Mean nearest-neighbour distance and surface energy across films with (10-10) faces, calculated values

The table below lists the mean nearest-neighbour distance and surface energy of 8 films with (10-10) faces, which I calculated with PET-MAD-S 1.6 in UPET.

\begin{tabular}{lrrrr}
\hline
crystal & crystal structure & film & mean nearest-neighbour distance (Å) & surface energy (J/m²) \\
\hline
GeSn(10-10) & NiAs type & 10.0 Å & 2.834 & 0.483 \\
BaCu(10-10) & P6\_3/mmc & 7.8 Å & 2.782 & 0.661 \\
CuPtSn2(10-10) & P-3m1 & 7.0 Å & 2.629 & 0.971 \\
NbMoAs2(10-10) & P-3m1 & 5.8 Å & 2.588 & 1.193 \\
WSiC2(10-10) & P6\_3mc & 13.4 Å & 1.893 & 1.968 \\
Al3Pt2(10-10) & P-3m1 & 10.9 Å & 2.479 & 2.045 \\
Sc2AlN3(10-10) & P-3m1 & 5.4 Å & 1.934 & 2.915 \\
Ta2WN3(10-10) & P-62m & 8.9 Å & 2.008 & 2.959 \\
\hline
\end{tabular}

I see a tendency for the surface energy to run against the mean nearest-neighbour distance: where the mean nearest-neighbour distance is larger, the surface energy is mostly lower. An example against the trend: Ta2WN3(10-10) has a larger mean nearest-neighbour distance than WSiC2(10-10), 2.008 Å compared with 1.893 Å, and still a higher surface energy, 2.959 J/m² compared with 1.968 J/m². No crystal in the table exceeds Ta2WN3(10-10) in surface energy (2.959 J/m²), and none falls below GeSn(10-10) (0.483 J/m²).